## Table of mean nearest-neighbour distance and density for crystals of space group I4/mcm

We calculated the mean nearest-neighbour distance and density of 11 crystals of space group I4/mcm. The method was r2SCAN+SOC, and the program was the unnamed code.

```
crystal  mean nearest-neighbour distance (Å)  density (g/cm³)
Al2Cu                                  2.505            4.518
Al5Pt                                  2.598            5.445
BaZrO3                                 2.268            6.178
Zr2Ni                                  2.708            7.295
RuGe2                                  2.546            8.790
Th2GaH4                                2.220            9.622
Th2Sn                                  3.256           10.311
Th2Ge                                  3.125           10.633
Pd3Ge                                  2.543           10.932
Hf2Ni                                  2.681           13.017
Ir3Ge                                  2.520           18.866
```

No clear pattern connects the density with the mean nearest-neighbour distance in this table.